The distance to the site's neighbours and change in volume per atom of 12 point defects in crystals that contain tellurium were calculated with PBE+D3(BJ) in VASP 6.6.1 and are tabulated below.

\begin{tabular}{lrrrr}
\hline
crystal & crystal structure & defect & mean distance to neighbours (Å) & change in volume (\%) \\
\hline
Bi3Sb3Te5Se4 & Cm & Cl-doped, cell of 30 atoms & 3.1776 & 0.83 \\
In2Sb2Te5Se & Cm & 10\% Bi & 3.0342 & -0.16 \\
Sb4Te3Se3 & P1 & As-doped, cell of 30 atoms & 2.9266 & -2.35 \\
Te & P3\_121 & Sb-doped, cell of 27 atoms & 2.9264 & -0.49 \\
BiSbTe2 & P3m1 & In-doped, cell of 36 atoms & 2.9005 & 0.01 \\
ZrHfTe2Se2 & P2/m & 12.5\% Sb & 2.8992 & -1.18 \\
Mo4Te4Se3S & P3m1 & Bi-doped, cell of 36 atoms & 2.8890 & -0.25 \\
GaInTeSe & R3m & 25\% I, −1.5\% biaxial strain in the (0001) plane & 2.8428 & 0.20 \\
ZrHf2Te3Se3 & P3m1 & 8.33\% Cl & 2.6557 & -0.55 \\
Pt2Te2SeS & Pm & 12.5\% As & 2.5525 & 0.22 \\
Zr2TeS3 & P3m1 & 8.33\% P, +3\% biaxial strain in the (0001) plane & 2.4724 & 0.25 \\
ZnCu5Te2S4 & P3m1 & 8.33\% P & 2.2052 & -0.39 \\
\hline
\end{tabular}

Among these crystals the change in volume per atom is largest for Cl-doped Bi3Sb3Te5Se4 (0.83 %) and smallest for As-doped Sb4Te3Se3 (-2.35 %). Distance to the site's neighbours and change in volume per atom are not clearly related in these crystals. The distance to the site's neighbours of As-doped Sb4Te3Se3 (2.9266 Å) is close to that of Sb-doped Te (2.9264 Å), while the change in volume per atom is -2.35 % and -0.49 % respectively.